Using r2SCAN in the unnamed code, we calculated the band gap and lattice parameter b of 7 crystals of space group P2/m that contain antimony, and the results are collected in the table below. The figure for mean atomic mass is no product of the calculations: the formula fixes it.

<table>
<tr><th>crystal</th><th>band gap (eV)</th><th>mean atomic mass (u)</th><th>b (Å)</th></tr>
<tr><td>BaSrCd4Sb4</td><td>0.273</td><td>116.16</td><td>4.7879</td></tr>
<tr><td>BaCaCd4Sb4</td><td>0.332</td><td>111.41</td><td>4.7576</td></tr>
<tr><td>BaMgCd4Sb4</td><td>0.000</td><td>109.83</td><td>4.7098</td></tr>
<tr><td>BiSb</td><td>0.000</td><td>165.37</td><td>4.4601</td></tr>
<tr><td>Li2YSbTe4</td><td>1.119</td><td>91.87</td><td>4.3396</td></tr>
<tr><td>Li2YSbTe2Se2</td><td>0.894</td><td>79.71</td><td>4.2169</td></tr>
<tr><td>Li2YSbSe4</td><td>1.371</td><td>67.55</td><td>4.0525</td></tr>
</table>

The mean atomic mass and the lattice parameter b move together for most of these crystals, a higher mean atomic mass generally coming with a larger lattice parameter b. The trend is not without exceptions. The mean atomic mass of BiSb is higher than that of BaCaCd4Sb4, 165.37 u compared with 111.41 u, but the lattice parameter b of BiSb is smaller: 4.4601 Å against 4.7576 Å.